### Computed defect formation energy, outward shift of the neighbours and maximum shift of a host atom for point defects in crystals that contain indium

Here we look at 9 point defects in crystals that contain indium. For each one, PET-OMat-S calculations in UPET gave the defect formation energy, outward shift of the neighbours and maximum shift of a host atom shown in the table.

```json
[
  {"crystal": "GaIn2Sb3", "crystal structure": "P3m1", "defect": "Sb vacancy (next to 1 Ga and 3 In), cell of 23 atoms", "defect formation energy (eV)": 1.994, "mean outward shift of neighbours (Å)": -0.21, "max. shift of a host atom (Å)": 0.41},
  {"crystal": "Al3In2Sb5", "crystal structure": "R3m", "defect": "Al-on-Sb antisite (site 5 of 5), cell of 30 atoms", "defect formation energy (eV)": 2.015, "mean outward shift of neighbours (Å)": -0.11, "max. shift of a host atom (Å)": 0.24},
  {"crystal": "ScAl2InN4", "crystal structure": "I-4", "defect": "N vacancy, cell of 31 atoms", "defect formation energy (eV)": 2.853, "mean outward shift of neighbours (Å)": 0.00, "max. shift of a host atom (Å)": 0.25},
  {"crystal": "InNi3Sn2", "crystal structure": "P6/mmm", "defect": "Sn vacancy, cell of 35 atoms", "defect formation energy (eV)": 1.940, "mean outward shift of neighbours (Å)": 0.04, "max. shift of a host atom (Å)": 0.24},
  {"crystal": "Sc3In2N5", "crystal structure": "R-3m", "defect": "N vacancy (site 3 of 3), cell of 29 atoms", "defect formation energy (eV)": 3.946, "mean outward shift of neighbours (Å)": 0.08, "max. shift of a host atom (Å)": 0.09},
  {"crystal": "In2TeSe", "crystal structure": "R-3m", "defect": "Te vacancy, cell of 27 atoms", "defect formation energy (eV)": 1.161, "mean outward shift of neighbours (Å)": -0.28, "max. shift of a host atom (Å)": 0.42},
  {"crystal": "InPt5Pb", "crystal structure": "P4/mmm", "defect": "In vacancy, cell of 27 atoms", "defect formation energy (eV)": 2.302, "mean outward shift of neighbours (Å)": -0.09, "max. shift of a host atom (Å)": 0.09},
  {"crystal": "InBiO3", "crystal structure": "R32", "defect": "In vacancy, cell of 29 atoms", "defect formation energy (eV)": 4.769, "mean outward shift of neighbours (Å)": 0.30, "max. shift of a host atom (Å)": 0.40},
  {"crystal": "In2SbP", "crystal structure": "R3m", "defect": "P-on-In antisite (next to 3 P and 1 Sb), cell of 28 atoms", "defect formation energy (eV)": 2.036, "mean outward shift of neighbours (Å)": -0.11, "max. shift of a host atom (Å)": 0.24}
]
```

In most cases a crystal with a higher defect formation energy than another also has a larger outward shift of the neighbours. An exception is the P-on-In antisite in In2SbP: its defect formation energy is higher than that of the Sn vacancy in InNi3Sn2 (2.036 eV against 1.940 eV), yet its outward shift of the neighbours is smaller (-0.11 Å against 0.04 Å). Start with the extremes: the defect formation energy is highest for the In vacancy in InBiO3, at 4.769 eV, and lowest for the Te vacancy in In2TeSe, at 1.161 eV. The defects are neutral, and their energies are for atoms exchanged with the pure elements.